Crystals of space group P6_3mc: Young's modulus, elastic constant C44 and elastic constant C12

Using SevenNet with SevenNet-l3i5, we computed the Young's modulus, elastic constant C44 and elastic constant C12 of 17 crystals of space group P6_3mc. The table gives the values.

| crystal | Young's modulus (GPa) | C44 (GPa) | C12 (GPa) |
|---|---|---|---|
| SiSnC2 | 228 | 80 | 113.3 |
| NbGaC2 | 155 | 62 | 220.1 |
| ZnO | 108 | 35 | 118.5 |
| Mg3Te2Se | 36 | 12 | 29.2 |
| TaGaC2 | 164 | 61 | 234.7 |
| Ga2InN3 | 186 | 61 | 111.2 |
| Ga2InP3 | 88 | 29 | 37.6 |
| TiSiC2 | 151 | 41 | 108.4 |
| Mg2Hf3O8 | 151 | 36 | 112.6 |
| CuO | 12 | 7 | 137.6 |
| MgO | 124 | 43 | 96.9 |
| Ga2InAs3 | 67 | 24 | 34.0 |
| ZrSiC2 | 122 | 22 | 107.3 |
| MgCd4O5 | 62 | 20 | 82.5 |
| CdO | 56 | 18 | 93.1 |
| B4P3N | 300 | 111 | 104.8 |
| Hg2SeS | 35 | 11 | 39.5 |

Crystals with a higher elastic constant C44 mostly had a higher Young's modulus as well, though not in every case. The trend did not hold for Ga2InP3 and ZrSiC2: Ga2InP3 had the higher elastic constant C44 (29 GPa, against 22 GPa for ZrSiC2), but its Young's modulus, 88 GPa, was lower than that of ZrSiC2, 122 GPa. The highest Young's modulus in the table was found for B4P3N, at 300 GPa. The lowest Young's modulus was that of CuO, at 12 GPa. Replacing one element by heavier members of its group gave the series Ga2InN3 186 GPa, Ga2InP3 88 GPa, Ga2InAs3 67 GPa. The Young's modulus decreased at each step.